# On the maximum gap near the Fermi level, change in volume per atom and distance to the site's neighbours of point defects in crystals that contain aluminium

For 16 point defects in crystals that contain aluminium, the maximum gap near the Fermi level, change in volume per atom and distance to the site's neighbours were computed with VASP using PBEsol. The values are collected in the table below.

```
crystal	crystal structure	defect	max. gap near the Fermi level (eV)	change in volume (%)	mean distance to neighbours (Å)
LiAlH4	Cmm2	12.5% O, +0.75% biaxial strain in the (110) plane	2.32	-5.9	1.788
ScAl2InN4	I-4	Si-doped, −1% biaxial strain in the (001) plane, cell of 32 atoms	2.61	-1.9	1.822
ScAl2GaN4	P-42m	Ge-doped, cell of 32 atoms	2.72	0.7	1.899
AlGaB2N4	Cm	Mg-doped, cell of 32 atoms	3.68	0.4	1.938
Al2O3	R-3c	N-doped, cell of 40 atoms	4.50	0.6	1.953
TaAlO4	P2/c	Mo-doped, cell of 24 atoms	2.22	-0.3	1.976
AlGa2In3N6	Cm	8.33% C	0.39	0.8	2.064
AlGa3O6	Cm	16.7% Zn	2.60	1.1	2.068
AlAgO2	P6_3/mmc	Pb-doped, cell of 32 atoms	0.52	6.6	2.164
ScAl4InN6	Cm	Cd-doped, cell of 36 atoms	2.24	2.5	2.184
Al5InAs3P3	Cm	16.7% Si	0.66	-0.1	2.451
Al4GaSb5	Imm2	Ge-doped, cell of 30 atoms	0.92	-1.5	2.469
Al4InSb5	R3m	Ge-doped, cell of 30 atoms	0.87	-1.6	2.484
Al2Ga4AsP5	Cm	12.5% Sn	0.87	2.4	2.557
Al4Ga3As5P2	Cm	25% Sn	0.80	4.1	2.660
AlSb	wurtzite	Ti-doped, cell of 36 atoms	0.48	0.4	2.696
```

Of the crystals listed, N-doped Al2O3 has the largest maximum gap near the Fermi level, at 4.50 eV, and AlGa2In3N6 with 8.33% C the smallest, at 0.39 eV. The table shows a general tendency for the distance to the site's neighbours to decrease with increasing maximum gap near the Fermi level, even if individual crystals depart from it. A comparison of Ge-doped Al4InSb5 with AlGa2In3N6 with 8.33% C runs the other way. With 0.87 eV against 0.39 eV, the maximum gap near the Fermi level of Ge-doped Al4InSb5 is larger, while its distance to the site's neighbours, 2.484 Å against 2.064 Å, is larger. Taken together, the 3 crystals that contain antimony reach a mean maximum gap near the Fermi level of 0.76 eV. For the remaining crystals the mean is 2.01 eV.